**Crystals that contain aluminium: computed density and volume per atom**

The following density and volume per atom of 12 crystals that contain aluminium were calculated with UPET at the PET-OMat-S level.

\begin{tabular}{lrrr}
\hline
crystal & structure & density (g/cm³) & volume per atom (Å³) \\
\hline
Y2AlRe2Sb & Amm2 & 9.102 & 21.3 \\
MnAl2W & P4/mmm & 8.371 & 14.5 \\
ScAlBi2O6 & P4/mmm & 7.967 & 12.2 \\
Al3Pt & P6\_3/mmc & 6.984 & 16.4 \\
Al2CoAg & P4/mmm & 6.513 & 14.1 \\
Al2GaAu3Te6 & Cm & 6.437 & 31.8 \\
Al3Ni2Ag & P2/m & 6.191 & 13.7 \\
TiAlNiCu & P4mm & 6.157 & 13.3 \\
Ti3Al11W2 & P4mm & 5.391 & 15.6 \\
TiAl2Co & R3m & 4.550 & 14.7 \\
Al2Ga2PN3 & Fmm2 & 4.184 & 13.2 \\
KAlMo2O8 & P-3m1 & 3.208 & 16.6 \\
\hline
\end{tabular}

The volume per atom ranges from 12.2 Å³ for ScAlBi2O6 to 31.8 Å³ for Al2GaAu3Te6. Knowing the density of a crystal here says little about its volume per atom. The mean atomic mass in u over the volume per atom in Å³ gives the density up to a factor. That factor is 1.6605 for g/cm³.